For 9 crystals of space group R-3m that contain silver, the density of states near the Fermi level and Fermi velocity were calculated with PBEsol in FLEUR MaX-R8.1. The results are given below. The mean atomic mass is computed from the formula and is not an output of the calculations.

| crystal | mean atomic mass (u) | DOS within 0.2 eV of the Fermi level (states/eV per atom) | mean Fermi velocity (×10⁵ m/s) |
|---|---|---|---|
| AgAu | 152 | 0.27 | 13.41 |
| AgW | 146 | 0.65 | 5.87 |
| Ag2Au | 138 | 0.27 | 12.78 |
| AgMo | 102 | 0.75 | 5.92 |
| ZrAg | 100 | 1.05 | 3.76 |
| TaAgP2 | 88 | 0.35 | 3.96 |
| NiAg | 83 | 0.99 | 3.21 |
| AlAg | 67 | 0.32 | 10.03 |
| MgAg | 66 | 0.32 | 11.20 |

The largest and smallest values of Fermi velocity are found for AgAu (13.41 ×10⁵ m/s) and NiAg (3.21 ×10⁵ m/s) respectively. Ranked by Fermi velocity, the crystals largely fall in the reverse order in density of states near the Fermi level, but the match is not exact. AgMo is an exception to this: its Fermi velocity is higher than that of TaAgP2 (5.92 ×10⁵ m/s against 3.96 ×10⁵ m/s), yet its density of states near the Fermi level is higher (0.75 states/eV per atom against 0.35 states/eV per atom).